# Crystals with the rock-salt structure, calculated lattice parameter a, elastic constant C12 and Poisson's ratio

This table gives 9 crystals with the rock-salt structure with their lattice parameter a, elastic constant C12 and Poisson's ratio, calculated in MACE 0.3.16 with MACE-MPA-0.

| crystal | a (Å) | C12 (GPa) | Poisson's ratio |
|---|---|---|---|
| PbTe | 6.565 | 12.10 | 0.275 |
| SrO | 5.198 | 45.57 | 0.231 |
| PbS | 6.019 | 18.52 | 0.284 |
| MgO | 4.257 | 88.88 | 0.193 |
| CrC | 4.017 | 246.44 | 0.341 |
| GaAs | 5.333 | 33.64 | 0.295 |
| CaO | 4.832 | 58.78 | 0.213 |
| BaO | 5.591 | 38.85 | 0.273 |
| HfN | 4.534 | 172.24 | 0.303 |

CrC has the highest Poisson's ratio at 0.341. MgO has the lowest Poisson's ratio at 0.193. Sorting by Poisson's ratio gives no clear trend in elastic constant C12.

Poisson's ratio increases steadily down the group (MgO 0.193, CaO 0.213, SrO 0.231, BaO 0.273). Mean Poisson's ratio: 0.228 for the 4 crystals that contain oxygen, 0.300 for the others.